Crystals with the Heusler structure that contain tungsten compared by product of resistivity and mean free path and elastic constant C11

Using the unnamed code with PBEsol, we calculated the product of resistivity and mean free path and elastic constant C11 of 9 crystals with the Heusler structure that contain tungsten. Here are the numbers.

```
crystal  resistivity × mean free path (×10⁻¹⁶ Ω m²)  C11 (GPa)
TaWMo2                                         7.32     486.00
TaW2Mo                                         8.49     470.13
Ta2IrW                                         9.16     415.20
TaNbW2                                         6.72     404.47
IrWGe2                                         9.58     384.78
RuWGe2                                         6.20     332.73
TaNb2W                                         4.84     322.27
TiTaW2                                         4.67     320.88
Ti2TaW                                         3.88     219.28
```

As a rule of thumb for this table, the larger the product of resistivity and mean free path, the higher the elastic constant C11, although the trend is not strict. One exception is IrWGe2 compared with TaWMo2: IrWGe2 has the larger product of resistivity and mean free path of the two (9.58 ×10⁻¹⁶ Ω m² against 7.32 ×10⁻¹⁶ Ω m²), yet its elastic constant C11 is lower (384.78 GPa against 486.00 GPa). For the product of resistivity and mean free path, the range runs from 3.88 ×10⁻¹⁶ Ω m² for Ti2TaW up to 9.58 ×10⁻¹⁶ Ω m² for IrWGe2.